Crystals of space group I4/mmm: density, formation energy and volume per atom

For 7 crystals of space group I4/mmm, the density, formation energy and volume per atom given here were calculated with MACE-MPA-0, using MACE. The mean atomic mass is not a result of the calculations but follows directly from the formula.

```
crystal    density (g/cm³)  mean atomic mass (u)  formation energy (eV/atom)  volume per atom (Å³)
Zr3Hf2S10              5.2                  63.4                      -1.277                 20.36
Pb5Se4S                7.7                 138.4                      -0.567                 29.66
Sc2BC2                 3.5                  24.9                      -0.633                 11.67
Zr2Ti3N5               6.1                  39.6                      -1.697                 10.85
Ti2Nb2C3N              6.5                  41.4                      -0.936                 10.64
Na5Au3O4               6.4                  64.2                      -0.971                 16.58
Zr2Pb3O7               8.1                  76.3                      -2.295                 15.65
```

In general, the mean atomic mass tends to be higher where the volume per atom is larger, though not in every case. For Zr3Hf2S10 (volume per atom 20.36 Å³, mean atomic mass 63.4 u) and Zr2Pb3O7 (volume per atom 15.65 Å³, mean atomic mass 76.3 u), the tendency fails: the larger volume per atom belongs to Zr3Hf2S10, yet its mean atomic mass is lower. Pb5Se4S shows the largest volume per atom in the table (29.66 Å³), while the smallest belongs to Ti2Nb2C3N (10.64 Å³).